This table holds 8 crystals of four elements. Its columns give the formation energy and maximum zone-centre phonon frequency without LO shift. All values came from rVV10 calculations in the unnamed code.

| crystal | formation energy (eV/atom) | max. phonon at Γ, no LO shift (cm⁻¹) |
|---|---|---|
| BaPbAsCl (Pmm2) | −1.1452 | 155.51 |
| Zr2Sn2SeS7 (P3m1) | −1.0688 | 328.29 |
| Hf2Sn2SeS7 (P3m1) | −1.0627 | 331.18 |
| SrPbPCl (Pmm2) | −0.9647 | 265.08 |
| Ti2Sn2SeS7 (P3m1) | −0.8956 | 345.15 |
| SrPbPBr (Pmm2) | −0.8632 | 267.01 |
| SrPbPI (Pmm2) | −0.7334 | 262.02 |
| BaPbNCl (Pmm2) | −0.7112 | 325.18 |

Ti2Sn2SeS7 had the highest maximum zone-centre phonon frequency without LO shift in the table, 345.15 cm⁻¹. BaPbAsCl had the lowest, 155.51 cm⁻¹. No clear pattern connected formation energy with maximum zone-centre phonon frequency without LO shift among these crystals. Consider SrPbPCl 265.08 cm⁻¹, SrPbPBr 267.01 cm⁻¹, SrPbPI 262.02 cm⁻¹. Only one element changed, moving down a group. The maximum zone-centre phonon frequency without LO shift rose at some steps and fell at others.